This table brings together the elastic constant C44 and basal-plane lattice thermal conductivity at 300 K of 6 crystals of space group R3m. The numbers come from calculations with PET-OMAD-S in UPET. The mean atomic mass listed for each crystal is fixed by its formula and is not an outcome of the calculations.

\begin{tabular}{lrrr}
\hline
crystal & C44 (GPa) & mean atomic mass (u) & basal-plane lattice thermal conductivity at 300 K (W/(m K)) \\
\hline
Ga3In2Sb5 & 19.92 & 104.8 & 8.85 \\
Si3Ge11 & 37.43 & 63.1 & 31.76 \\
Mg2ZnCd2Te5 & 10.79 & 97.7 & 4.56 \\
Ga3In2P5 & 31.83 & 59.4 & 31.19 \\
Ga2In5Sb7 & 19.21 & 111.8 & 8.05 \\
In5Sb4As & 18.05 & 113.6 & 8.75 \\
\hline
\end{tabular}

At the top of the range, the elastic constant C44 of Si3Ge11 is highest, at 37.43 GPa. At the bottom sits Mg2ZnCd2Te5, with 10.79 GPa. The basal-plane lattice thermal conductivity at 300 K and the elastic constant C44 follow each other fairly well. A higher basal-plane lattice thermal conductivity at 300 K usually means a higher elastic constant C44. Compare In5Sb4As with Ga2In5Sb7: the basal-plane lattice thermal conductivity at 300 K is higher for In5Sb4As (8.75 W/(m K) against 8.05 W/(m K)), while the elastic constant C44 is lower (18.05 GPa against 19.21 GPa).